Calculated birefringence, minimum direct gap, refractive index and mean nearest-neighbour distance for crystals that contain calcium

Here we compare birefringence, minimum direct gap, refractive index and mean nearest-neighbour distance for 14 crystals that contain calcium. The values come from calculations with PBE, run in VASP 6.6.1.

\begin{tabular}{lrrrrr}
\hline
crystal & structure & birefringence, extraordinary less ordinary index & minimum direct gap (eV) & long-wavelength refractive index & mean nearest-neighbour distance (Å) \\
\hline
SrCa2F6 & I4/mmm & 0.00 & 7.0 & 1.498 & 2.4222 \\
CaClF & P6\_3/mmc & -0.01 & 5.5 & 1.705 & 2.5444 \\
CaCO3 & R-3c & -0.19 & 5.1 & 1.649 & 1.5171 \\
Ca3CdF8 & Pm-3m & 0.00 & 5.1 & 1.541 & 2.3859 \\
Ca2ZrHfO6 & P4mm & -0.04 & 3.9 & 2.049 & 2.0982 \\
CaS & zinc blende & 0.00 & 3.8 & 1.897 & 2.7313 \\
CaTiO3 & P4mm & -0.16 & 2.9 & 2.195 & 1.9623 \\
Ca2ZrSnO6 & P4/mmm & 0.00 & 2.9 & 2.096 & 2.2066 \\
SrCaTi2O6 & P4mm & -0.14 & 2.5 & 2.390 & 2.0309 \\
Ca2MgMoO6 & I4/m & 0.01 & 2.4 & 2.230 & 2.0379 \\
Ca3PF3 & Pm-3m & 0.00 & 2.3 & 1.876 & 2.6510 \\
CaTiO3 & I4/mcm & 0.01 & 2.3 & 2.518 & 2.0589 \\
CaBi2O4 & R3m & -0.11 & 2.2 & 2.382 & 2.3174 \\
Ca3PCl3 & Pm-3m & 0.00 & 1.8 & 2.095 & 2.8566 \\
\hline
\end{tabular}

Look at minimum direct gap and refractive index side by side. A larger minimum direct gap usually comes with a lower refractive index. Take SrCaTi2O6 and Ca3PCl3. SrCaTi2O6 has the larger minimum direct gap, 2.5 eV against 1.8 eV. But its refractive index is higher, 2.390 against 2.095. Look also at CaTiO3 (P4mm) and Ca3PF3. With 2.9 eV, CaTiO3 (P4mm) has the larger minimum direct gap of the two, while Ca3PF3 has 2.3 eV. In refractive index, though, CaTiO3 (P4mm) comes out higher, with 2.195 against 1.876 for Ca3PF3. Refractive index spans from 1.498 for SrCa2F6 to 2.518 for CaTiO3 (I4/mcm). So CaTiO3 (I4/mcm) has the highest refractive index and SrCa2F6 the lowest refractive index.